The table below holds 7 phosphorus-doped crystals that contain sulfur. Its columns give the substitution energy and distance to the site's neighbours. The values come from calculations with r2SCAN in VASP.

\begin{tabular}{lrrrr}
\hline
crystal & crystal structure & defect & substitution energy (eV) & mean distance to neighbours (Å) \\
\hline
Cd3Se2S & P-3m1 & P-doped, cell of 24 atoms & 2.209 & 2.72 \\
Pb3Se2S & I4/mmm & P-doped, cell of 30 atoms & 2.028 & 2.92 \\
HgS & zinc blende & P-doped, cell of 32 atoms & 1.329 & 2.45 \\
Zr2Sn2Se3S5 & Cm & P-doped, cell of 24 atoms & 2.585 & 2.59 \\
CsLi3S2 & P-3m1 & P-doped, cell of 36 atoms & 3.593 & 2.38 \\
TiSn3Se4S4 & Cm & P-doped, cell of 24 atoms & 2.160 & 2.35 \\
Cr2S3 & R-3 & P-doped, cell of 30 atoms & 1.951 & 2.42 \\
\hline
\end{tabular}

In this table, knowing the distance to the site's neighbours of a crystal tells us little about its substitution energy. The range of the distance to the site's neighbours runs from 2.35 Å for P-doped TiSn3Se4S4 to 2.92 Å for P-doped Pb3Se2S. Two conventions apply. The defects are neutral. Their energies refer to exchange of atoms with the pure elements.